# Worked example: bulk modulus, mean nearest-neighbour distance, formation energy and minimum optical phonon frequency of crystals of space group Fmmm

The table below lists the bulk modulus, mean nearest-neighbour distance, formation energy and minimum optical phonon frequency of 7 crystals of space group Fmmm, all calculated with PET-MAD-S 1.6 in UPET 0.3.1.

```
crystal      bulk modulus (GPa)  mean nearest-neighbour distance (Å)  formation energy (eV/atom)  min. optical phonon at Γ (cm⁻¹)
AgMo4                    174.02                                 2.69                       0.209                             32.7
NbW6                     213.01                                 2.74                      -0.016                             49.5
TaMo6                    173.67                                 2.73                      -0.030                             58.8
ZnCuSn                    65.87                                 2.65                       0.070                             59.7
ZrTi2Cd2Sn2               94.70                                 2.85                      -0.194                             65.6
ZrTi2Zn2Sn2              103.61                                 2.73                      -0.366                             75.7
AlCuSn                    86.96                                 2.67                       0.119                             76.6
```

Of the crystals in the table, NbW6 has the highest bulk modulus, 213.01 GPa, and ZnCuSn has the lowest, 65.87 GPa. Compare the minimum optical phonon frequency with the bulk modulus: where the first is higher, the second is usually lower. A counterexample is found in ZrTi2Zn2Sn2 and ZnCuSn: 75.7 cm⁻¹ against 59.7 cm⁻¹ in minimum optical phonon frequency, so ZrTi2Zn2Sn2 has the higher minimum optical phonon frequency, but 103.61 GPa against 65.87 GPa in bulk modulus, so its bulk modulus is higher.